# Calculated density of states near the Fermi level, bulk modulus and volume per atom for crystals of three elements

Using SIESTA 5.4.2 and the PBE method, we computed the density of states near the Fermi level, bulk modulus and volume per atom for 18 crystals of three elements, and the table gathers them in one place.

```
crystal           structure  DOS within 0.2 eV of the Fermi level (states/eV per atom)  bulk modulus (GPa)  volume per atom (Å³)
HfTiN2               P4/mmm                                                       0.42                 263                  10.8
TiWO4                  Cmmm                                                       0.62                 238                  11.1
HfTaC2               P4/mmm                                                       0.27                 285                  11.8
Co3PtSi4                 R3                                                       0.45                 215                  11.9
TiInO3     cubic perovskite                                                       0.27                 175                  12.1
MgFeF4                 Cmmm                                                       0.58                  89                  12.2
CdCuO2                P-4m2                                                       0.26                 122                  12.2
AgWO3      cubic perovskite                                                       0.23                 224                  12.2
W3P2C                   R32                                                       0.42                 272                  13.4
CdGeN2                 P3m1                                                       0.15                 112                  14.3
Ta3P2C                  R32                                                       0.68                 223                  14.6
ZnAlCo         half-Heusler                                                       0.57                 115                  14.8
ScCrMo2                P2/m                                                       1.10                 178                  15.8
ScTaS2                P-3m1                                                       0.31                 142                  16.4
Cu3Ag3Sn2                Pm                                                       0.27                  92                  17.3
CdAg2Sn                P3m1                                                       0.34                  64                  21.5
La3AlC                Pm-3m                                                       0.79                  57                  28.6
La3InC                Pm-3m                                                       0.73                  56                  29.2
```

Of all the crystals in the table, HfTaC2 has the highest bulk modulus, at 285 GPa, and La3InC has the lowest, at 56 GPa. There is a general tendency in the table for a higher bulk modulus to go along with a smaller volume per atom. Compare ScCrMo2 and MgFeF4: the bulk modulus is higher for ScCrMo2 (178 GPa, against 89 GPa), while the volume per atom is larger (15.8 Å³, against 12.2 Å³). A further exception appears with W3P2C and Co3PtSi4. The bulk modulus of W3P2C is higher, at 272 GPa compared with 215 GPa for Co3PtSi4, but its volume per atom, 13.4 Å³, is larger than that of Co3PtSi4, which is 11.9 Å³.